We calculated the mean nearest-neighbour distances of 10 crystals that contain barium with MACE-MPA-0, using MACE 0.3.16. The table collects the results. Unlike the other columns, the mean atomic mass is taken from the formula alone.

| crystal | structure | mean atomic mass (u) | mean nearest-neighbour distance (Å) |
|---|---|---|---|
| Ba3P2O8 | R-3m | 46.30 | 1.827 |
| BaTi2PbO6 | Pm | 53.63 | 2.020 |
| Ba2SrTi3O9 | Pmm2 | 43.32 | 2.085 |
| BaPdO3 | P6_3/mmc | 58.35 | 2.217 |
| BaSrCuTeO2 | P4mm | 74.68 | 2.506 |
| BaZrAl8 | C2/m | 44.44 | 2.717 |
| BaSn2PbS4 | C2/m | 88.77 | 2.881 |
| Ba2SO | Pmma | 80.68 | 2.908 |
| Ba8Sb2AsP | Amm2 | 120.67 | 3.423 |
| BaSrBi5Sb | P4/mmm | 173.95 | 3.572 |

Crystals with a larger mean nearest-neighbour distance mostly have a higher mean atomic mass too. Ba3P2O8 and Ba2SrTi3O9 are one counterexample. The mean nearest-neighbour distance of Ba2SrTi3O9 (2.085 Å) is larger than that of Ba3P2O8 (1.827 Å), but the mean atomic mass of Ba2SrTi3O9 (43.32 u) is lower than that of Ba3P2O8 (46.30 u).

A calculation of this kind does not settle whether each crystal can be made. Several may exist only on paper.